# Band gap and formation energy of crystals that contain selenium

The band gap and formation energy shown below were computed for 20 crystals that contain selenium using PBE in CP2K 2026.2. The mean atomic mass simply reflects the formula of each crystal and is not a calculated result.

| crystal | structure | band gap (eV) | formation energy (eV/atom) | mean atomic mass (u) |
|---|---|---|---|---|
| Co2SeS | P-6m2 | 0.00 | -0.1230 | 57 |
| WSe3 | P4/nmm | 0.00 | 0.1545 | 105 |
| InAgSe | P4/mmm | 0.00 | 0.0475 | 101 |
| NiAsSe | P2_13 | 0.00 | -0.2669 | 71 |
| ZrTiGe2Se8 | Immm | 0.00 | -0.4981 | 76 |
| GeSnSb2Te2Se3 | Cm | 0.00 | -0.1893 | 103 |
| Hg4Te3Se | R3m | 0.00 | -0.2545 | 158 |
| Cu3AsSe2S2 | Cmm2 | 0.00 | -0.0338 | 61 |
| GaTlSe2 | I222 | 0.27 | -0.3502 | 108 |
| Sc2GaInSe6 | R3 | 0.29 | -0.9959 | 75 |
| Pb4Te2SeS | Pmm2 | 0.47 | -0.4620 | 149 |
| Pb4TeSe3 | R-3m | 0.53 | -0.5273 | 149 |
| Sr2Zr2Se3O3 | Pmmm | 0.66 | -2.1276 | 64 |
| Zn3Cd2Se2S3 | R3m | 0.70 | -0.6817 | 68 |
| Zn3CdSe4 | P-43m | 0.87 | -0.6711 | 78 |
| Zn2Cd3Se2S3 | Cm | 0.89 | -0.6971 | 72 |
| ScBiSeO2 | Cmcm | 0.96 | -1.8710 | 73 |
| CdSeO4 | Cmcm | 1.48 | -0.7144 | 43 |
| K3PSe2S2 | Fmm2 | 2.03 | -0.9417 | 46 |
| Na3CaYSe4 | P-43m | 2.44 | -1.2607 | 57 |

The formation energy and the band gap broadly move in opposite directions: where the formation energy is higher, the band gap is usually smaller. Not every pair follows this pattern. Although Zn3CdSe4 has a higher formation energy than Sc2GaInSe6, -0.6711 eV/atom versus -0.9959 eV/atom, its band gap of 0.87 eV is larger than that of Sc2GaInSe6, which is 0.29 eV. The mean formation energy is -1.5710 eV/atom among the 3 crystals that contain oxygen and -0.4560 eV/atom among the remaining ones. The highest formation energy in the table belongs to WSe3 (0.1545 eV/atom), and the lowest to Sr2Zr2Se3O3 (-2.1276 eV/atom).